## Defect formation energy and maximum shift of a host atom across point defects in crystals that contain rhodium

Take 13 point defects in crystals that contain rhodium. Their defect formation energy and maximum shift of a host atom, as listed below, were obtained from PBEsol calculations in VASP.

```json
[
  {"crystal": "RhRu", "crystal structure": "R-3m", "defect": "Rh-on-Ru antisite, cell of 32 atoms", "defect formation energy (eV)": -0.03, "max. shift of a host atom (Å)": 0.01},
  {"crystal": "Al5Rh4Ir", "crystal structure": "P4/m", "defect": "Ir-on-Rh antisite, cell of 30 atoms", "defect formation energy (eV)": 0.29, "max. shift of a host atom (Å)": 0.01},
  {"crystal": "PtRh5B6", "crystal structure": "R32", "defect": "Rh vacancy (site 1 of 2), cell of 23 atoms", "defect formation energy (eV)": 2.86, "max. shift of a host atom (Å)": 0.10},
  {"crystal": "Rh3Pb2Se2", "crystal structure": "R-3m", "defect": "Rh-on-Pb antisite (8-fold site), cell of 28 atoms", "defect formation energy (eV)": 2.47, "max. shift of a host atom (Å)": 0.19},
  {"crystal": "Cu6PtRh", "crystal structure": "P-6m2", "defect": "Pt-on-Cu antisite (site 1 of 2), cell of 24 atoms", "defect formation energy (eV)": 0.04, "max. shift of a host atom (Å)": 0.07},
  {"crystal": "Rh2Bi", "crystal structure": "antifluorite", "defect": "Rh vacancy, cell of 23 atoms", "defect formation energy (eV)": 0.03, "max. shift of a host atom (Å)": 0.09},
  {"crystal": "Al3NiRh2", "crystal structure": "P-3m1", "defect": "Ni-on-Rh antisite, cell of 36 atoms", "defect formation energy (eV)": 0.71, "max. shift of a host atom (Å)": 0.07},
  {"crystal": "NaRhO2", "crystal structure": "R-3m", "defect": "Rh-on-Na antisite, −3% biaxial strain in the (0001) plane, cell of 28 atoms", "defect formation energy (eV)": 5.05, "max. shift of a host atom (Å)": 0.08},
  {"crystal": "Al2PtRh", "crystal structure": "P4/mmm", "defect": "Al-on-Pt antisite, −2.25% biaxial strain in the (001) plane, cell of 32 atoms", "defect formation energy (eV)": 1.60, "max. shift of a host atom (Å)": 0.20},
  {"crystal": "Ga2Rh5As", "crystal structure": "Pbam", "defect": "Rh vacancy (next to 2 As, 4 Ga and 8 Rh), cell of 31 atoms", "defect formation energy (eV)": 1.26, "max. shift of a host atom (Å)": 0.10},
  {"crystal": "LiMnRhO4", "crystal structure": "Imma", "defect": "Mn vacancy, cell of 27 atoms", "defect formation energy (eV)": 5.66, "max. shift of a host atom (Å)": 0.35},
  {"crystal": "Rh2P", "crystal structure": "antifluorite", "defect": "Rh-on-P antisite, cell of 24 atoms", "defect formation energy (eV)": 2.90, "max. shift of a host atom (Å)": 0.10},
  {"crystal": "Al2NiRh", "crystal structure": "P4/mmm", "defect": "Ni-on-Al antisite, cell of 32 atoms", "defect formation energy (eV)": 1.42, "max. shift of a host atom (Å)": 0.09}
]
```

In the table, the Mn vacancy in LiMnRhO4 has the highest defect formation energy. That value is 5.66 eV. At the other end sits the Rh-on-Ru antisite in RhRu, with -0.03 eV. Now compare the defect formation energy with the maximum shift of a host atom. Crystals whose defect formation energy is higher mostly have a larger maximum shift of a host atom too. This is a tendency, not a strict rule. Compare the Rh-on-Na antisite in NaRhO2 with the Al-on-Pt antisite in Al2PtRh. The defect formation energy is 5.05 eV for the Rh-on-Na antisite in NaRhO2 and 1.60 eV for the Al-on-Pt antisite in Al2PtRh. The maximum shift of a host atom is 0.08 Å for the Rh-on-Na antisite in NaRhO2 and 0.20 Å for the Al-on-Pt antisite in Al2PtRh. So here the trend breaks, since the maximum shift of a host atom of the Rh-on-Na antisite in NaRhO2 is smaller. The defects here are neutral. Their energies are for atoms exchanged with the pure elements.